The mean nearest-neighbour distance, density of states near the Fermi level and formation energy of 9 crystals that contain palladium were computed in VASP at the r2SCAN level and are listed here. Calculations of this kind do not show whether all of these crystals can be made. Some exist only on paper.

\begin{tabular}{lrrrr}
\hline
crystal & structure & mean nearest-neighbour distance (Å) & DOS within 0.2 eV of the Fermi level (states/eV per atom) & formation energy (eV/atom) \\
\hline
ScPdSn & half-Heusler & 2.762 & 0.864 & -0.88 \\
PdSb & NiAs type & 2.759 & 0.437 & -0.44 \\
CuAgPdSn & Pm & 2.748 & 0.341 & -0.14 \\
CuAuPd2Sn2 & P-3m1 & 2.715 & 0.252 & -0.22 \\
CuPd3Sn2 & Immm & 2.680 & 0.376 & -0.35 \\
Zr3CoPd2Ge3 & Amm2 & 2.561 & 0.667 & -0.81 \\
CoPdGe & P4/nmm & 2.400 & 0.593 & -0.25 \\
CoPdSi2 & P2\_1 & 2.380 & 0.400 & -0.32 \\
NiPdSi4 & R-3m & 2.365 & 0.314 & -0.22 \\
\hline
\end{tabular}

- At -0.14 eV/atom, the formation energy of CuAgPdSn is the highest in the set, and at -0.88 eV/atom, that of ScPdSn is the lowest.
- Crystals with a higher density of states near the Fermi level mostly have a lower formation energy.
- CoPdGe and CuPd3Sn2 run against this tendency: CoPdGe has the higher density of states near the Fermi level (0.593 states/eV per atom against 0.376 states/eV per atom), yet its formation energy is higher, -0.25 eV/atom against -0.35 eV/atom.
- Averaged over the 3 crystals that contain copper, the formation energy is -0.24 eV/atom, against -0.49 eV/atom for the rest.